This table gives the volume per atom and formation energy of 11 crystals that contain gallium. The figures were calculated, using MACE-MPA-0 within MACE.

| crystal | volume per atom (Å³) | formation energy (eV/atom) |
|---|---|---|
| MnGa (P4/mmm) | 13.812 | -0.16 |
| Zr6AlGaCo (P-6) | 19.892 | -0.39 |
| Al2GaInSbAs3 (Amm2) | 26.367 | -0.32 |
| Na2AlGaO4 (P-3m1) | 12.133 | -2.01 |
| GaInO3 (Cm) | 12.452 | -1.78 |
| ScAlGaInO6 (R3) | 10.755 | -2.59 |
| AlGaBN3 (P3m1) | 9.392 | -0.74 |
| GaCuS2 (R3m) | 17.711 | -0.42 |
| GaBSb2 (R3m) | 23.726 | 0.27 |
| Ti2GaCuSe6 (R3) | 21.100 | -0.71 |
| NbGa4Fe2WGe4 (I-42m) | 15.882 | -0.06 |

The largest volume per atom in the table belongs to Al2GaInSbAs3, at 26.367 Å³, and the smallest to AlGaBN3, at 9.392 Å³. The formation energy and the volume per atom tend to rise together: a higher formation energy mostly goes with a larger volume per atom. The trend does not hold for MnGa and Ti2GaCuSe6. Although the formation energy of MnGa is higher (-0.16 eV/atom against -0.71 eV/atom), its volume per atom of 13.812 Å³ is smaller than the 21.100 Å³ of Ti2GaCuSe6.